This table lists the electron affinity, minimum direct gap and ionisation energy of 9 films that contain selenium, calculated with AM05 in SIESTA. Prior to these calculations, all structures had been relaxed using PBE.

```
crystal          crystal structure    film  electron affinity (eV)  minimum direct gap (eV)  ionisation energy (eV)
CdHg4Se5(100)                I-4m2   6.6 Å                   4.347                     1.03                    5.37
InCuSe2(110)                 I-42d   4.2 Å                   3.853                     1.36                    5.21
Zn4HgTeSe4(100)               Imm2   8.4 Å                   4.073                     1.38                    5.45
Li3LaSeC(11-20)               P3m1  10.1 Å                   1.344                     1.38                    2.58
ZnSe(110)              zinc blende  12.2 Å                   3.930                     1.85                    5.78
Pb5SeS4(100)                  Immm   4.3 Å                   3.023                     1.87                    4.72
Cd4SeS3(11-20)                P3m1   8.5 Å                   4.099                     1.94                    6.04
MgCdSe2(11-20)                P3m1   4.3 Å                   3.344                     2.86                    6.19
Mg4CdSe5(11-20)                R3m   4.3 Å                   3.128                     3.05                    6.18
```

Mg4CdSe5(11-20) shows the largest minimum direct gap in the set, 3.05 eV, while CdHg4Se5(100) shows the smallest, 1.03 eV. Across the table, the ionisation energy mostly rises with the minimum direct gap, though not in every case. One case that departs from this is Li3LaSeC(11-20), whose minimum direct gap of 1.38 eV exceeds the 1.03 eV of CdHg4Se5(100), while its ionisation energy of 2.58 eV is lower than the 5.37 eV of CdHg4Se5(100). InCuSe2(110) and Li3LaSeC(11-20) differ little in the minimum direct gap, at 1.36 eV and 1.38 eV, but their ionisation energy, 5.21 eV and 2.58 eV, is distinctly different.